The following table holds results for 10 crystals with the rock-salt structure, namely their lattice parameter a, Young's modulus and transverse speed of sound. These were computed with MACE-MPA-0+D3(BJ) in MACE 0.3.16.

```
crystal	a (Å)	Young's modulus (GPa)	transverse speed of sound (km/s)
CsF	6.03	28	1.5
RbF	5.64	35	1.9
KF	5.35	46	2.7
BaSe	6.60	62	2.2
BaS	6.40	67	2.5
MgTe	5.88	68	2.3
SrS	5.99	87	3.1
CdS	5.43	91	2.4
CaS	5.65	100	3.9
MgS	5.14	148	4.7
```

The Young's modulus ranges from 28 GPa for CsF to 148 GPa for MgS. Across most of the table, the crystals with a higher transverse speed of sound are also the ones with a higher Young's modulus.

This does not hold for KF and MgTe. Although KF has the higher transverse speed of sound of the two (2.7 km/s against 2.3 km/s), its Young's modulus is lower, at 46 GPa against 68 GPa. Taken together, the 3 crystals in the table that contain fluorine have a mean Young's modulus of 36 GPa. For the other crystals, the mean is 89 GPa.